Using SevenNet-l3i5 in SevenNet, we calculated the minimum optical phonon frequency and density of 7 crystals of three elements, and the results are listed below. The mean atomic mass is not a calculated result. It follows directly from the formula.

```
crystal  structure  min. optical phonon at Γ (cm⁻¹)  mean atomic mass (u)  density (g/cm³)
In2NiPd     P2_1/m                            64.57                  98.7              9.3
MgHgSe2       P3m1                            38.58                  95.7              5.5
TaAsO         C2/m                            40.34                  90.6              7.4
KBiS2         R-3m                            63.19                  78.0              4.6
W3SeO12       Pmm2                          −100.41                  51.4              6.1
CaMnF4      I4/mcm                           −79.50                  28.5              3.6
ZnSiO3      Pmn2_1                           −53.94                  28.3              3.3
```

Crystals with a higher mean atomic mass tend to have a higher minimum optical phonon frequency as well, though there are exceptions. Counterexample: MgHgSe2, mean atomic mass 95.7 u, minimum optical phonon frequency 38.58 cm⁻¹, against KBiS2, mean atomic mass 78.0 u, minimum optical phonon frequency 63.19 cm⁻¹. The mean atomic mass is higher for MgHgSe2, the minimum optical phonon frequency lower. Another pair that does not follow the trend is W3SeO12 and ZnSiO3. The higher mean atomic mass belongs to W3SeO12, 51.4 u against 28.3 u, but W3SeO12 has the lower minimum optical phonon frequency, −100.41 cm⁻¹ against −53.94 cm⁻¹. Splitting the table, the 3 entries that contain oxygen come out at a mean minimum optical phonon frequency of −38.00 cm⁻¹, compared with 21.71 cm⁻¹ for the remainder. For minimum optical phonon frequency, the extremes are In2NiPd (64.57 cm⁻¹), with the highest value, and W3SeO12 (−100.41 cm⁻¹), with the lowest value.

The table lists phonon frequencies. Those with a minus sign are imaginary, so a structure that has one is not stable in this form.